# Summary of transverse speed of sound, elastic constant C44 and density in crystals of space group R-3m

Here we give calculated transverse speed of sound, elastic constant C44 and density for 14 crystals of space group R-3m. All values come from SevenNet-0 runs in SevenNet 0.13.0.

```
crystal	transverse speed of sound (km/s)	C44 (GPa)	density (g/cm³)
NiRuSi4	0.8	7.64	5.26
Al5Ag2	2.1	22.35	4.92
Au4Ru	1.2	11.12	17.27
ScTaC2	3.8	151.32	8.61
CsNaF2	1.6	13.81	3.99
LiSbSe2	1.8	16.55	5.05
Eu2TeSe	1.8	28.26	6.56
YGaN2	2.2	57.17	6.33
BaPbS2	2.0	28.87	5.59
HfAlC2	3.6	89.83	8.58
Sc6InN7	4.3	83.54	4.91
KSbO2	2.5	22.10	4.72
Sc3In2N5	3.7	70.96	6.02
NbCrC2	3.6	116.54	6.99
```

As the elastic constant C44 rises, the transverse speed of sound mostly rises too, though not in every case. Despite an elastic constant C44 of 28.87 GPa, higher than the 22.10 GPa of KSbO2, BaPbS2 has a transverse speed of sound of 2.0 km/s, which is lower than the 2.5 km/s of KSbO2. Likewise, the transverse speed of sound of NbCrC2 is lower than that of Sc6InN7 (3.6 km/s against 4.3 km/s), even though NbCrC2 has the higher elastic constant C44, 116.54 GPa compared with 83.54 GPa. Of all entries, Sc6InN7 has the highest transverse speed of sound, at 4.3 km/s, and NiRuSi4 the lowest, at 0.8 km/s. The 3 crystals that contain scandium have a mean transverse speed of sound of 3.9 km/s, the others 2.1 km/s.